# Computed values for crystals of three elements: formation energy and volume per atom

Calculations with PBE+D4 in VASP were carried out for 13 crystals of three elements. The resulting formation energy and volume per atom are summarized in the table. The mean atomic mass comes straight from the formula. It is not an output of the calculations.

```
crystal   structure  formation energy (eV/atom)  mean atomic mass (u)  volume per atom (Å³)
MgH2O2        P-3m1                      -1.814                    12                 7.998
Li2ZnAl       F-43m                      -0.205                    27                14.479
Li2CuSb     Heusler                      -0.259                    50                15.298
NaLi2Sb     Heusler                      -0.555                    40                19.382
Al2SeS        P-6m2                      -0.782                    41                22.840
GaInS2          R3m                      -0.624                    62                23.511
Cu2SbI         P3m1                       0.018                    94                25.561
Cd2BrCl3       P3m1                      -1.167                    69                26.120
GaInSe2         R3m                      -0.481                    86                26.585
Sb6Te5Se       P3m1                      -0.132                   121                30.300
GaInTe2         R3m                      -0.256                   110                32.167
KAgI2         P-3m1                      -0.996                   100                34.374
Ba4Te3Se      Pm-3m                      -1.836                   126                40.936
```

Start with the extremes. Ba4Te3Se has the largest volume per atom in the table, at 40.936 Å³. MgH2O2 has the smallest, at 7.998 Å³. A rough rule holds in this set. A higher mean atomic mass tends to come with a larger volume per atom. Treat it as a tendency only. The trend does not hold for every pair. Compare Sb6Te5Se with KAgI2. The mean atomic mass of Sb6Te5Se is 121 u, that of KAgI2 is 100 u. But the volume per atom of Sb6Te5Se is smaller, at 30.300 Å³ against 34.374 Å³. Here is a simple series: GaInS2 23.511 Å³, GaInSe2 26.585 Å³, GaInTe2 32.167 Å³. Going down the group, the volume per atom increases every time. The mean volume per atom is 34.468 Å³ for the 3 crystals that contain tellurium. It is 21.615 Å³ for the others in the table.